Calculated density of states near the Fermi level and work function for a set of sheets that contain selenium

CP2K calculations with LDA give the density of states near the Fermi level and work function of the 9 sheets that contain selenium listed here. The underlying crystal structures were obtained by relaxation with PBE+D3(BJ).

\begin{tabular}{lrrr}
\hline
crystal & form & DOS within 0.2 eV of the Fermi level (states/eV per atom) & work function (eV) \\
\hline
TiSnSe3S & 2 layers & 0.219 & 5.91 \\
VSnSe4 & single layer & 0.496 & 5.59 \\
NiSe & 2 layers & 1.241 & 4.82 \\
VTeSe & 2 layers & 0.648 & 5.13 \\
VSn2Se3S3 & single layer & 0.319 & 5.68 \\
TiSe2 & 3 layers & 0.300 & 5.52 \\
MgSe3N & 2 layers & 0.180 & 5.55 \\
ZrSnSe4 & single layer & 0.230 & 6.02 \\
GaSbTeSe2 & single layer & 0.320 & 5.40 \\
\hline
\end{tabular}

Among these crystals, NiSe shows the highest density of states near the Fermi level and MgSe3N the lowest, with 1.241 states/eV per atom and 0.180 states/eV per atom. Where the density of states near the Fermi level is higher, the work function is usually smaller. The trend does not hold for VSnSe4 and TiSe2: with a higher density of states near the Fermi level (0.496 states/eV per atom against 0.300 states/eV per atom), VSnSe4 has a larger work function (5.59 eV against 5.52 eV).